I calculated the maximum gap near the Fermi level and maximum atomic spin moment of 10 mercury-doped crystals that contain oxygen with r2SCAN in the unnamed plane-wave code, and the results are in the table below.

| crystal | crystal structure | defect | max. gap near the Fermi level (eV) | max. spin moment of an atom (μB) |
|---|---|---|---|---|
| GaInCu2O4 | Pmma | Hg-doped, cell of 32 atoms | 0.481 | 0.11 |
| InCuO2 | R-3m | Hg-doped, cell of 28 atoms | 0.508 | 0.13 |
| Li2O | antifluorite | Hg-doped, cell of 48 atoms | 2.258 | 0.15 |
| AlAgO2 | R-3m | Hg-doped, cell of 28 atoms | 1.402 | 0.15 |
| GaInO3 | P6_3/mmc | Hg-doped, cell of 40 atoms | 1.261 | 0.20 |
| LaInCu2O4 | C2/m | Hg-doped, cell of 32 atoms | 1.427 | 0.20 |
| Al2O3 | R-3c | Hg-doped, cell of 70 atoms | 4.747 | 0.21 |
| MgAlInO4 | R3m | Hg-doped, cell of 28 atoms | 1.495 | 0.22 |
| CaAl2O4 | P2_1/m | Hg-doped, cell of 56 atoms | 3.527 | 0.26 |
| Na2H6SeSO10 | P1 | Hg-doped, cell of 40 atoms | 2.282 | 0.26 |

Of all the crystals here, Hg-doped Al2O3 has the largest maximum gap near the Fermi level (4.747 eV), while Hg-doped GaInCu2O4 has the smallest (0.481 eV). There is a general tendency for the maximum gap near the Fermi level and the maximum atomic spin moment to rise together, though not in every case. This does not hold for Hg-doped Li2O and Hg-doped GaInO3. Although Hg-doped Li2O has a larger maximum gap near the Fermi level, 2.258 eV against 1.261 eV, its maximum atomic spin moment of 0.15 μB is smaller than the 0.20 μB of Hg-doped GaInO3. For the 5 crystals that contain indium, the average maximum gap near the Fermi level is 1.034 eV. For all the others it is 2.843 eV. With maximum gaps near the Fermi level of 2.258 eV and 2.282 eV, Hg-doped Li2O and Hg-doped Na2H6SeSO10 hardly differ in this respect. In maximum atomic spin moment, though, they are clearly apart: 0.15 μB for Hg-doped Li2O and 0.26 μB for Hg-doped Na2H6SeSO10.